### Calculated minimum direct gap and ionisation energy of films that contain aluminium

For 20 films that contain aluminium, the following table gives the minimum direct gap and ionisation energy. All values were calculated with HSE06@PBE, using GPAW 26.7.0. The calculations use structures that had previously been relaxed with PBEsol.

| crystal | crystal structure | film | minimum direct gap (eV) | ionisation energy (eV) |
|---|---|---|---|---|
| AlHO2(010) | Pnma | 5.7 Å | 6.215 | 8.548 |
| AlGaO3(11-20) | R3c | 7.3 Å | 3.955 | 8.376 |
| Al2O3(11-20) | R-3c | 9.5 Å | 5.043 | 8.293 |
| AlInO3(11-20) | R3m | 9.7 Å | 3.019 | 6.953 |
| Al2SiO5(001) | Cmcm | 4.5 Å | 4.623 | 6.595 |
| Al4GaP5(100) | Imm2 | 3.9 Å | 2.980 | 6.448 |
| AlGa5N6(10-10) | P31m | 4.8 Å | 2.658 | 6.428 |
| Al3Ga2AsP4(010) | Cm | 3.9 Å | 2.933 | 6.233 |
| AlGa2P3(11-20) | P3m1 | 3.9 Å | 2.876 | 6.191 |
| AlGaInP3(11-20) | P3m1 | 5.9 Å | 1.381 | 5.889 |
| GaAlP2(010) | Pmc2_1 | 20.0 Å | 2.365 | 5.870 |
| AlIn2P3(010) | Cc | 18.2 Å | 2.248 | 5.794 |
| AlGaIn2As4(010) | Cm | 4.2 Å | 2.405 | 5.608 |
| GaAlAs2(11-20) | R3m | 12.1 Å | 1.923 | 5.493 |
| AlInTeC(11-20) | R3m | 7.7 Å | 1.708 | 5.322 |
| AlGa3SbAs3(010) | Cm | 8.2 Å | 1.890 | 5.252 |
| AlBP2(11-20) | P3m1 | 10.5 Å | 1.686 | 5.218 |
| AlSb(11-20) | wurtzite | 13.1 Å | 1.720 | 5.191 |
| AlBAsN(11-20) | R3m | 8.1 Å | 1.606 | 5.188 |
| Na3AlGeSe(010) | Ima2 | 13.8 Å | 1.207 | 2.865 |

There is a tendency for ionisation energy and minimum direct gap to go together: a higher ionisation energy generally comes with a larger minimum direct gap. The tendency has exceptions. One is AlGaInP3(11-20), which has a higher ionisation energy than AlGa3SbAs3(010) (5.889 eV against 5.252 eV) but a minimum direct gap of 1.381 eV, smaller than the 1.890 eV of AlGa3SbAs3(010). Among the crystals listed, 5 contain oxygen. Their minimum direct gap averages 4.571 eV, compared with 2.106 eV for the others.